## The volume per atom and density of crystals that contain oxygen

For this part of the work we calculated the volume per atom and density of 12 crystals that contain oxygen, using PET-OMat-S as implemented in UPET, and the results are collected in the table below. We list the mean atomic mass only for reference, since it follows from the chemical formula and not from the calculations. Calculations of this kind do not show whether all of these crystals can actually be made, and some of them exist only on paper.

<table>
<tr><th>crystal</th><th>structure</th><th>volume per atom (Å³)</th><th>mean atomic mass (u)</th><th>density (g/cm³)</th></tr>
<tr><td>K2BaGeO4</td><td>I-4</td><td>21.0</td><td>44</td><td>3.473</td></tr>
<tr><td>TiV2WO10</td><td>Pmn2_1</td><td>16.2</td><td>35</td><td>3.611</td></tr>
<tr><td>TaV2BiO10</td><td>Pm</td><td>14.2</td><td>47</td><td>5.433</td></tr>
<tr><td>TaSbO5</td><td>Pm</td><td>14.1</td><td>55</td><td>6.426</td></tr>
<tr><td>InCuO2</td><td>P4mm</td><td>13.4</td><td>53</td><td>6.523</td></tr>
<tr><td>VSbO4</td><td>I-4m2</td><td>12.9</td><td>39</td><td>5.069</td></tr>
<tr><td>LuFeCoO4</td><td>R3m</td><td>12.4</td><td>51</td><td>6.758</td></tr>
<tr><td>ScOF</td><td>P2_1/c</td><td>11.8</td><td>27</td><td>3.755</td></tr>
<tr><td>NbVO4</td><td>Cmmm</td><td>11.6</td><td>35</td><td>4.950</td></tr>
<tr><td>TaNbFe2O8</td><td>Imm2</td><td>11.6</td><td>43</td><td>6.149</td></tr>
<tr><td>TiCuO2</td><td>R-3m</td><td>11.5</td><td>36</td><td>5.170</td></tr>
<tr><td>YNbSi2O8</td><td>I-4m2</td><td>11.4</td><td>30</td><td>4.443</td></tr>
</table>

The density ranges from 3.473 g/cm³ for K2BaGeO4 up to 6.758 g/cm³ for LuFeCoO4. There is a general tendency for the mean atomic mass to be higher where the density is higher, even if not every crystal follows it.

This tendency does not hold everywhere. NbVO4 has a higher density than K2BaGeO4 (4.950 g/cm³ against 3.473 g/cm³), yet its mean atomic mass of 35 u is lower than the 44 u of K2BaGeO4. The comparison between K2BaGeO4 and NbVO4 is decided by the space each atom occupies. The atoms of K2BaGeO4 are heavier, but with a volume per atom of 21.0 Å³ against 11.6 Å³ they are spread out enough that K2BaGeO4 ends up the less dense crystal, since density is the mean atomic mass divided by the volume per atom. Taking the mean density separately, we obtain 6.003 g/cm³ for the 3 crystals that contain tantalum and 4.861 g/cm³ for all others.